Using VASP 6.6.1, I obtained the net spin moment per atom and volume per atom of 13 crystals of space group R-3m that contain cobalt at the r2SCAN level. These calculated values are listed in the table.

| crystal | net moment per atom (μB) | volume per atom (Å³) |
|---|---|---|
| MnCo3 | 2.265 | 11.541 |
| CrAl2FeCo4 | 1.008 | 11.324 |
| Al2FeCo4W | 1.000 | 12.032 |
| Al2FeCo4Mo | 1.000 | 11.995 |
| YCo3 | 0.983 | 14.649 |
| CoAg | 0.909 | 14.371 |
| MgCoO2 | 0.750 | 9.352 |
| Co2Cu2Ag | 0.727 | 12.495 |
| HfCo3 | 0.725 | 12.758 |
| TiAl3Co3Mo | 0.579 | 13.459 |
| Co3CuPd4O8 | 0.101 | 10.457 |
| CoRu | 0.000 | 12.457 |
| CoIr | 0.000 | 12.826 |

In this set, the volume per atom is largest for YCo3 and smallest for MgCoO2, at 14.649 Å³ and 9.352 Å³ respectively. The volume per atom and the net spin moment per atom show no consistent relation across these crystals.